This page collects distance to the site's neighbours and change in volume per atom for 9 point defects in crystals that contain oxygen. All values come from SevenNet-0 calculations in SevenNet.

| crystal | crystal structure | defect | mean distance to neighbours (Å) | change in volume (%) |
|---|---|---|---|---|
| Li2TaNbO6 | R3 | As-doped, cell of 40 atoms | 2.69 | 7.9 |
| LiNbO3 | R3c | Pb-doped, cell of 40 atoms | 2.52 | 5.4 |
| Be3CuO4 | Amm2 | Cl-doped, cell of 32 atoms | 2.15 | 4.6 |
| Sc2Si2O7 | C2/m | Sr-doped, cell of 33 atoms | 2.55 | 3.8 |
| SiGeO4 | I-4 | Ga-doped, cell of 30 atoms | 1.84 | 3.3 |
| YCrO4 | I4_1/a | La-doped, cell of 24 atoms | 2.50 | 2.9 |
| ScFeBi2O6 | R3 | Sn-doped, cell of 40 atoms | 2.09 | 1.3 |
| Ba2TaBiO6 | R-3 | Zr-doped, cell of 40 atoms | 2.12 | 0.7 |
| SrTiO3 | R3m | 14.3% V | 1.96 | −0.8 |

The table places As-doped Li2TaNbO6 at one end of the change in volume per atom range, with 7.9 %, and SrTiO3 with 14.3% V at the other, with −0.8 %. Crystals with a larger change in volume per atom mostly have a larger distance to the site's neighbours as well. Compare Ga-doped SiGeO4 with Zr-doped Ba2TaBiO6: Ga-doped SiGeO4 has the larger change in volume per atom, 3.3 % against 0.7 %, while its distance to the site's neighbours of 1.84 Å is smaller than the 2.12 Å of Zr-doped Ba2TaBiO6.